**Calculated minimum direct gaps for crystals of three elements**

This table covers 11 crystals of three elements. Its columns hold the minimum direct gaps, which we obtain from PBE0@PBE calculations in GPAW 26.7.0. All structures here are relaxed beforehand with PBEsol. The formula fixes the mean atomic mass, so no calculation enters it.

```
crystal           mean atomic mass (u)  minimum direct gap (eV)
Si2SnO6 (C222)                      30                      5.9
MgZn3O4 (P3m1)                      36                      3.7
SrMgO2 (Pnma)                       36                      5.5
Sn2CO6 (C222)                       38                      4.3
Ca2PbF6 (P-3m1)                     45                      7.0
KNa2Sb (Heusler)                    52                      2.0
LiBiCl6 (R-3)                       54                      2.4
GaAl3As4 (P-4m2)                    56                      2.7
MgGeSb2 (Pna2_1)                    85                      1.6
CsGaSe3 (P2_1/c)                    88                      3.5
CdPbSe2 (Pmn2_1)                   119                      2.1
```

The minimum direct gap is largest for Ca2PbF6 and smallest for MgGeSb2: 7.0 eV against 1.6 eV. On the whole, the crystals with the larger minimum direct gap have the lower mean atomic mass. The tendency fails for CsGaSe3 against KNa2Sb: the minimum direct gap of CsGaSe3 is larger (3.5 eV versus 2.0 eV), and still its mean atomic mass is higher (88 u versus 52 u). Likewise, Ca2PbF6 has a larger minimum direct gap than MgZn3O4 (7.0 eV against 3.7 eV), and still its mean atomic mass of 45 u is higher than the 36 u we compute for MgZn3O4. On average, the minimum direct gap is 4.8 eV for the 4 crystals that contain oxygen and 3.0 eV for the others.